The calculations used PW91 in SIESTA and cover 8 crystals that contain selenium. For each, the table gives the volume per atom and band gap.

| crystal | structure | volume per atom (Å³) | band gap (eV) |
|---|---|---|---|
| Zn6Se5S | C2/m | 19.091 | 0.000 |
| Na4Au2SeC | Amm2 | 21.218 | 0.000 |
| NaLiCu2Se2 | P4mm | 18.296 | 0.371 |
| Pb4SeS3 | R-3m | 28.057 | 0.548 |
| Pb6Se5S | C2/m | 29.971 | 0.566 |
| NaCrSe2 | R-3m | 21.337 | 0.693 |
| AlAgSeS | I2_12_12_1 | 23.656 | 1.560 |
| RbAuSe | Cmcm | 33.580 | 1.735 |

There is a tendency for the volume per atom to be larger where the band gap is larger. NaCrSe2 and Pb4SeS3 run against this tendency. NaCrSe2 has the larger band gap of the two (0.693 eV against 0.548 eV), yet its volume per atom is smaller (21.337 Å³ against 28.057 Å³). The comparison of AlAgSeS with Pb6Se5S also departs from the tendency. The band gap is 1.560 eV for AlAgSeS and 0.566 eV for Pb6Se5S, so it is larger for AlAgSeS. The volume per atom of AlAgSeS, 23.656 Å³, is nonetheless smaller than the 29.971 Å³ obtained for Pb6Se5S.